For 7 crystals of two elements, the bulk modulus and volume per atom were calculated with LDA using ABINIT, and the results are given below.

| crystal | bulk modulus (GPa) | volume per atom (Å³) |
|---|---|---|
| BeO | 271 | 5.723 |
| CuH | 173 | 6.759 |
| LiH | 41 | 7.468 |
| NaF | 61 | 11.404 |
| PbO | 110 | 16.869 |
| KF | 44 | 17.159 |
| RbF | 38 | 20.369 |

Bulk modulus and volume per atom tended to move in opposite directions: where the bulk modulus was higher, the volume per atom was mostly smaller. PbO was an exception when compared with LiH. Its bulk modulus was higher, 110 GPa against 41 GPa, and yet its volume per atom was larger, 16.869 Å³ against 7.468 Å³.